PET-OMAD-S calculations with UPET 0.3.1 were performed for 15 films with (0001) faces, and the resulting mean nearest-neighbour distance and surface energy are given in the table.

```
crystal       crystal structure    film  mean nearest-neighbour distance (Å)  surface energy (J/m²)
Rb3Sb(0001)            P6_3/mmc   5.6 Å                               3.7245                    0.2
Ag(0001)                    hcp   9.5 Å                               2.8535                    1.0
Ti3Ag(0001)            P6_3/mmc   7.2 Å                               2.8039                    1.8
Li3Ag(0001)            P6_3/mmc   4.6 Å                               2.6453                    0.6
Ru(0001)                    hcp   6.4 Å                               2.5669                    2.9
GaCu3(0001)            P6_3/mmc   4.3 Å                               2.5444                    1.3
GaMoSi(0001)             P3_212  11.0 Å                               2.5437                    2.2
Cu(0001)                    hcp   4.2 Å                               2.5044                    1.6
VSi2(0001)               P6_222   6.3 Å                               2.4639                    2.3
La2O3(0001)               P-3m1  12.1 Å                               2.4573                    0.5
Y2O3(0001)                P-3m1  11.8 Å                               2.2611                    0.9
Lu2O3(0001)               P-3m1  17.2 Å                               2.2255                    0.3
Sn3N4(0001)              P6_3/m   8.7 Å                               2.0106                    1.7
GaInO3(0001)                R-3  18.8 Å                               1.9878                    1.2
B(0001)                    R-3m   8.3 Å                               1.7093                    3.5
```

Within this table, the mean nearest-neighbour distance shows no systematic dependence on the surface energy.